# Table of electron affinity, minimum direct gap and ionisation energy for films with (100) faces that contain oxygen

This table holds calculated values of the electron affinity, minimum direct gap and ionisation energy for 6 films with (100) faces that contain oxygen. All calculations used LDA+U and were run in SIESTA. All structures were first relaxed with PBEsol and then used as they were.

```
crystal,crystal structure,film,electron affinity (eV),minimum direct gap (eV),ionisation energy (eV)
Sr2ZrTiO6(100),I4/m,5.6 Å,1.4,4.0,5.34
Sr2HfTiO6(100),I4/m,5.6 Å,1.4,3.9,5.32
ZrTiO4(100),Pmma,5.8 Å,4.1,3.0,6.59
Ti2O3(100),Pnma,3.9 Å,4.1,0.5,4.57
TiGeO4(100),Pmn2_1,4.4 Å,5.3,1.3,6.64
TiSiO4(100),Cmmm,9.4 Å,6.9,1.0,7.85
```

The largest minimum direct gap belongs to Sr2ZrTiO6(100), at 4.0 eV. The smallest belongs to Ti2O3(100), at 0.5 eV. In most cases, the crystal with the larger minimum direct gap has the smaller electron affinity. Against the tendency, the electron affinity of TiGeO4(100) is larger than that of Ti2O3(100) (5.3 eV against 4.1 eV), even though TiGeO4(100) has the larger minimum direct gap (1.3 eV against 0.5 eV).